Listed here are 6 crystals that contain gallium with their mean nearest-neighbour distance, formation energy, minimum optical phonon frequency and density, as calculated with PET-MAD-S 1.6+D3(BJ) in UPET.

| crystal | mean nearest-neighbour distance (Å) | formation energy (eV/atom) | min. optical phonon at Γ (cm⁻¹) | density (g/cm³) |
|---|---|---|---|---|
| YGaSb2 (P3m1) | 2.7450 | -0.3678 | -33.36 | 4.81 |
| GaIn3Se2S2 (P3m1) | 2.5424 | -0.6923 | 20.48 | 4.98 |
| GaIn3Te4 (Pm) | 2.7306 | -0.4478 | 35.29 | 5.66 |
| GaIn3Se4 (Pm) | 2.5704 | -0.6619 | 40.27 | 5.42 |
| GaInAs2 (P3m1) | 2.4929 | -0.3655 | 52.57 | 5.50 |
| GaAlAs2 (P3m1) | 2.4442 | -0.5080 | 69.20 | 4.54 |

I see a general tendency for the mean nearest-neighbour distance to be smaller in crystals whose minimum optical phonon frequency is higher. GaIn3Te4 has a higher minimum optical phonon frequency than GaIn3Se2S2 (35.29 cm⁻¹ against 20.48 cm⁻¹), yet its mean nearest-neighbour distance is larger: 2.7306 Å against 2.5424 Å. Of the crystals listed, GaAlAs2 has the highest minimum optical phonon frequency, 69.20 cm⁻¹, and YGaSb2 the lowest, -33.36 cm⁻¹. Where the table gives a phonon frequency below zero, I mean an imaginary frequency by it, and I read it as a sign that the structure is not stable in this form.